For 13 crystals of two elements, I calculated formation energy, mean nearest-neighbour distance and density with PET-OMAD-S in UPET, and the table collects them. Unlike the other columns, the mean atomic mass follows from the formula alone.

| crystal | formation energy (eV/atom) | mean nearest-neighbour distance (Å) | mean atomic mass (u) | density (g/cm³) |
|---|---|---|---|---|
| Ti2In (I4/mmm) | −0.1831 | 2.852 | 70.18 | 6.425 |
| SiSn7 (I-42m) | 0.0571 | 2.869 | 107.38 | 7.002 |
| Al7Tl (R-3m) | 0.1157 | 2.838 | 49.16 | 4.493 |
| Ge3Pb (R3m) | 0.1922 | 2.533 | 106.27 | 6.489 |
| CuIr (P-1) | 0.4505 | 2.425 | 127.88 | 15.706 |
| AlMo (Cmmm) | −0.1242 | 2.676 | 61.47 | 6.855 |
| Ge3C2 (Cm) | 0.7460 | 1.931 | 48.38 | 5.873 |
| Ag2Sb (R-3m) | 0.1515 | 2.873 | 112.50 | 9.339 |
| ZnAg (CsCl type) | −0.0718 | 2.698 | 86.62 | 9.518 |
| W2C (CdI2 type) | −0.0101 | 2.116 | 126.56 | 17.008 |
| CsBi2 (cubic Laves) | −0.3545 | 3.596 | 183.62 | 8.228 |
| AlIr (Pnma) | −0.5985 | 2.522 | 109.60 | 12.648 |
| AgW6 (Fmmm) | 0.1687 | 2.713 | 172.99 | 18.156 |

- Mostly, the crystals with a higher density also show a higher mean atomic mass.
- Not every crystal follows the trend. For W2C the density is 17.008 g/cm³, higher than the 8.228 g/cm³ of CsBi2, and still its mean atomic mass (126.56 u) is lower than that of CsBi2 (183.62 u).
- With 37.06 Å³ per atom against 12.36 Å³, the atoms of CsBi2 are spread out more than those of W2C. That explains why CsBi2 is the less dense crystal even though its atoms are heavier.
- There is also a mismatch between ZnAg and SiSn7. With 9.518 g/cm³, ZnAg has a higher density than SiSn7 at 7.002 g/cm³, and still the mean atomic mass of ZnAg, 86.62 u, is lower than the 107.38 u found for SiSn7.
- More room per atom is the whole story here. SiSn7 has 25.47 Å³ per atom and ZnAg only 15.11 Å³, so even with heavier atoms SiSn7 ends up less dense.
- AgW6 has the highest density here (18.156 g/cm³), and Al7Tl the lowest (4.493 g/cm³).